**Crystals of three elements: mean nearest-neighbour distance and density of states near the Fermi level**

We compute the mean nearest-neighbour distance and density of states near the Fermi level of 13 crystals of three elements with BEEF-vdW, using VASP, and collect the results in the table. The formula alone fixes the mean atomic mass, so the calculations do not affect it.

| crystal | structure | mean atomic mass (u) | mean nearest-neighbour distance (Å) | DOS within 0.2 eV of the Fermi level (states/eV per atom) |
|---|---|---|---|---|
| La2SiGe | Amm2 | 94.63 | 2.89 | 0.9 |
| Fe2NiPt5 | I4/mmm | 143.22 | 2.74 | 1.0 |
| Ga4NiIr3 | Im-3m | 114.28 | 2.64 | 0.6 |
| HfTa3Si2 | Fmm2 | 129.58 | 2.63 | 0.6 |
| HfMoSi | P-62m | 100.84 | 2.63 | 1.1 |
| Cu4TeSe5 | I4/m | 77.66 | 2.61 | 0.6 |
| NbMoSi | P-62m | 72.31 | 2.57 | 0.4 |
| TiTa2Si6 | C222 | 64.25 | 2.57 | 0.2 |
| AlCuW | Imma | 91.46 | 2.56 | 0.3 |
| NbAl5Ni4 | P4/mmm | 46.26 | 2.54 | 0.4 |
| NiPdGe2 | P2_1/m | 77.59 | 2.44 | 0.4 |
| Ba2NbO4 | I4/mmm | 61.65 | 2.25 | 0.4 |
| HfNb3N4 | I4/mmm | 64.15 | 2.22 | 0.5 |

Where the mean atomic mass is higher, the mean nearest-neighbour distance is usually larger too. An exception is HfTa3Si2, whose mean atomic mass of 129.58 u is higher than that of La2SiGe (94.63 u), while its mean nearest-neighbour distance, 2.63 Å, is smaller than that of La2SiGe, 2.89 Å. Of all entries, La2SiGe has the largest mean nearest-neighbour distance, at 2.89 Å, and HfNb3N4 has the smallest, at 2.22 Å.